# Results for crystals that contain gold: minimum direct gap and effective electron mass

Below are the minimum direct gap and effective electron mass of 10 crystals that contain gold. They were calculated, not measured. The method was PBE, and the program was VASP 6.6.1. The mean atomic mass was taken from the formula. The calculations do not affect it.

| crystal | structure | mean atomic mass (u) | minimum direct gap (eV) | electron mass (mₑ) |
|---|---|---|---|---|
| Au2BiAsO8 | C2 | 67 | 1.127 | 1.52 |
| CsAgAuCl3 | Ama2 | 91 | 2.009 | 0.98 |
| LiTa2AuO6 | R3 | 66 | 1.786 | 0.92 |
| NaSc2AuO4 | C2/m | 47 | 2.780 | 0.71 |
| AuSn2BiO6 | Pmm2 | 74 | 0.794 | 0.65 |
| LaTi2AuO6 | P4/mmm | 53 | 1.686 | 0.42 |
| Cs2InAuI6 | Pmn2_1 | 134 | 0.329 | 0.38 |
| CsCuAuI3 | Ama2 | 129 | 1.065 | 0.33 |
| CsAu3PCl | P3m1 | 132 | 0.781 | 0.17 |
| AlAuSe2 | P6_3/mmc | 95 | 1.113 | 0.14 |

The table shows a tendency. A larger minimum direct gap usually comes with a lower mean atomic mass. CsAgAuCl3 does not fit this pattern when set beside Au2BiAsO8. Its minimum direct gap is larger, 2.009 eV against 1.127 eV. Its mean atomic mass is higher, 91 u against 67 u. The largest minimum direct gap in the table belongs to NaSc2AuO4, with 2.780 eV. The smallest belongs to Cs2InAuI6, with 0.329 eV.